### Crystals that contain nitrogen: transverse speed of sound, bulk modulus, mean nearest-neighbour distance and Young's modulus

This record gives calculated transverse speed of sound, bulk modulus, mean nearest-neighbour distance and Young's modulus for 14 crystals that contain nitrogen. The calculations were run in UPET 0.3.1 with PET-OMat-S.

```
crystal             transverse speed of sound (km/s)  bulk modulus (GPa)  mean nearest-neighbour distance (Å)  Young's modulus (GPa)
Sc2InN3 (Immm)                                   4.5                 179                               2.2489                  284.4
TaNbN2 (Fdd2)                                    4.4                 332                               2.2320                  541.2
Nb2CrWN4 (Amm2)                                  4.3                 312                               2.1657                  450.6
Nb4CN3 (P3m1)                                    3.9                 282                               2.2143                  307.8
ZrHf2MoN4 (P3m1)                                 3.4                 241                               2.2520                  309.3
YSc3GaN5 (R3m)                                   4.2                 183                               2.2616                  230.7
Mg4Si3GeN8 (P1)                                  5.5                 163                               1.8445                  251.9
HfNb2Mo3N6 (P-62m)                               4.4                 322                               2.2033                  468.2
AlGa2N3 (P3m1)                                   4.7                 175                               1.9329                  277.9
Hf2Nb3N5 (P-6m2)                                 4.2                 283                               2.2574                  446.5
In8P3N5 (P3m1)                                   2.5                  84                               2.2851                   94.5
GaInN2 (P3m1)                                    3.5                 137                               2.0285                  193.8
TiW5N6 (C2/m)                                    2.6                 282                               2.0593                  253.7
ZrHf3N4 (C2/m)                                   3.3                 249                               2.2564                  341.7
```

Crystals with a higher Young's modulus generally had a higher bulk modulus as well. The trend did not hold for ZrHf2MoN4 compared with TiW5N6. Although ZrHf2MoN4 had the higher Young's modulus (309.3 GPa versus 253.7 GPa), its bulk modulus (241 GPa) was lower than that of TiW5N6 (282 GPa). The upper end of the Young's modulus range was 541.2 GPa, for TaNbN2. The lower end was 94.5 GPa, for In8P3N5. The Young's modulus of Mg4Si3GeN8 (251.9 GPa) was close to that of TiW5N6 (253.7 GPa), while the bulk modulus differed markedly, at 163 GPa and 282 GPa.